This table gives the maximum gap near the Fermi level and maximum atomic spin moment of 11 point defects in crystals that contain oxygen as calculated with HSE03 in VASP. Structural relaxation was not part of these runs. It had been done before, with PBE.

| crystal | crystal structure | defect | max. gap near the Fermi level (eV) | max. spin moment of an atom (μB) |
|---|---|---|---|---|
| KSrCO3F | Amm2 | Bi-doped, +2% biaxial strain in the (11-20) plane, cell of 28 atoms | 3.1 | 0.590 |
| TiO2 | Pbcn | 12.5% Nb | 3.6 | 0.255 |
| Ti3MnO8 | P6_3mc | O vacancy (site 2 of 4), cell of 23 atoms | 1.7 | 3.675 |
| FeH4Cl2O2 | C2/m | Fe vacancy, cell of 35 atoms | 1.1 | 4.130 |
| AlInO3 | P6_3/mmc | In vacancy, cell of 29 atoms | 2.7 | 0.324 |
| HfSiGe2O8 | P2 | Ge vacancy (site 2 of 2), cell of 23 atoms | 2.3 | 0.704 |
| BPO4 | I-4 | B interstitial, cell of 31 atoms | 2.7 | 0.385 |
| SiO2 | rutile | 25% N | 2.8 | 0.605 |
| KTaO3 | P4/mmm | Ta vacancy, −1% biaxial strain in the (001) plane, cell of 29 atoms | 2.1 | 0.724 |
| ScAlO3 | R3c | Al vacancy, cell of 39 atoms | 4.7 | 0.529 |
| MgAl2O4 | Imma | Zn-doped, cell of 28 atoms | 4.9 | 0.176 |

- Of all crystals in the table, Zn-doped MgAl2O4 has the largest maximum gap near the Fermi level, at 4.9 eV, and the Fe vacancy in FeH4Cl2O2 the smallest, at 1.1 eV.
- In most pairs of crystals, the one with the larger maximum gap near the Fermi level has the smaller maximum atomic spin moment.
- Compare Bi-doped KSrCO3F with the In vacancy in AlInO3: although Bi-doped KSrCO3F has the larger maximum gap near the Fermi level, 3.1 eV as opposed to 2.7 eV, its maximum atomic spin moment (0.590 μB) is larger than that of the In vacancy in AlInO3 (0.324 μB).